The table below lists the density of states near the Fermi level, mean nearest-neighbour distance, work function and surface energy of 12 films that contain aluminium, which I calculated with PBE in Quantum ESPRESSO.

```
crystal,crystal structure,film,DOS within 0.2 eV of the Fermi level (states/eV per atom),mean nearest-neighbour distance (Å),work function (eV),surface energy (J/m²)
Al2Cu(10-10),CdI2 type,12.5 Å,0.35,2.5143,4.10,1.1
Al3Ni2Cu2(001),C2/m,17.6 Å,0.39,2.4658,4.43,1.7
Al5Ni3Cu2(110),P4/mmm,4.1 Å,0.43,2.4798,4.66,1.4
AlNi(110),CsCl type,14.3 Å,0.51,2.4783,4.76,1.6
Al3Pt2(10-10),P-3m1,3.7 Å,0.56,2.4818,4.57,1.8
NbAlRu2(110),P4/mmm,8.8 Å,0.57,2.6044,4.55,2.2
NbAl2Ru3(10-10),P-3m1,11.3 Å,0.60,2.5880,4.37,2.5
Al4AuPd(11-20),R-3m,4.2 Å,0.63,2.5469,4.48,1.2
VAl(110),P4/mmm,11.3 Å,0.70,2.6235,4.26,1.8
Nb4AlTe8(001),F-43m,5.6 Å,0.97,2.7318,4.78,0.3
TiAl(110),P4/mmm,14.0 Å,0.99,2.8020,4.05,1.6
MnAlNi(11-20),P6_3/mmc,4.1 Å,1.03,2.5018,4.64,1.8
```

Of the crystals in the table, MnAlNi(11-20) has the highest density of states near the Fermi level (1.03 states/eV per atom) and Al2Cu(10-10) the lowest (0.35 states/eV per atom). Broadly, I see mean nearest-neighbour distance and density of states near the Fermi level rising and falling together here, in the sense that a larger mean nearest-neighbour distance tends to come with a higher density of states near the Fermi level. Compare NbAlRu2(110) and MnAlNi(11-20). The mean nearest-neighbour distance is 2.6044 Å for NbAlRu2(110) and 2.5018 Å for MnAlNi(11-20), the density of states near the Fermi level 0.57 states/eV per atom and 1.03 states/eV per atom. Here the crystal with the larger mean nearest-neighbour distance has the lower density of states near the Fermi level, contrary to the trend. Splitting the table into the 3 crystals that contain copper and the rest, I find mean values of density of states near the Fermi level of 0.39 states/eV per atom and 0.73 states/eV per atom.